### Table of minimum optical phonon frequency, mean nearest-neighbour distance and maximum zone-centre phonon frequency without LO shift for crystals of space group Cm

Calculations with PET-OMat-S in UPET 0.3.1 supplied the minimum optical phonon frequency, mean nearest-neighbour distance and maximum zone-centre phonon frequency without LO shift shown below for 14 crystals of space group Cm.

\begin{tabular}{lrrr}
\hline
crystal & min. optical phonon at Γ (cm⁻¹) & mean nearest-neighbour distance (Å) & max. phonon at Γ, no LO shift (cm⁻¹) \\
\hline
Li4VInO6 & 113.2 & 1.83 & 818.12 \\
AgSnSb3 & -29.2 & 3.01 & 126.33 \\
Si5SnC4 & 78.2 & 1.87 & 1009.89 \\
Al2SbAs2P & 65.8 & 2.45 & 440.82 \\
W3Mo2N5 & 110.7 & 2.17 & 566.94 \\
Si5Ge4PbC2 & 69.3 & 2.15 & 727.01 \\
VMnAg5 & 76.7 & 2.86 & 182.55 \\
Mg2ZnHgTe4 & 25.7 & 2.76 & 254.58 \\
Si3SnPbC3 & 26.9 & 2.02 & 863.30 \\
SiGe11 & 54.7 & 2.47 & 367.37 \\
Ga4SbP3 & 53.8 & 2.41 & 356.03 \\
GeSn2C & 37.1 & 2.37 & 514.75 \\
Ga2In2BiP3 & 35.1 & 2.49 & 326.73 \\
Ga5SbAs2P4 & 38.2 & 2.42 & 352.33 \\
\hline
\end{tabular}

On the whole, the mean nearest-neighbour distance is smaller where the maximum zone-centre phonon frequency without LO shift is higher. The tendency does not hold for Al2SbAs2P and Ga4SbP3. With a maximum zone-centre phonon frequency without LO shift of 440.82 cm⁻¹, Al2SbAs2P exceeds Ga4SbP3 (356.03 cm⁻¹), while its mean nearest-neighbour distance of 2.45 Å is larger than the 2.41 Å of Ga4SbP3. At one end of the range stands AgSnSb3, with a mean nearest-neighbour distance of 3.01 Å. At the other stands Li4VInO6, with 1.83 Å. The phonon frequencies are tabulated with imaginary values shown as negative. A structure with a negative entry is not stable in this form.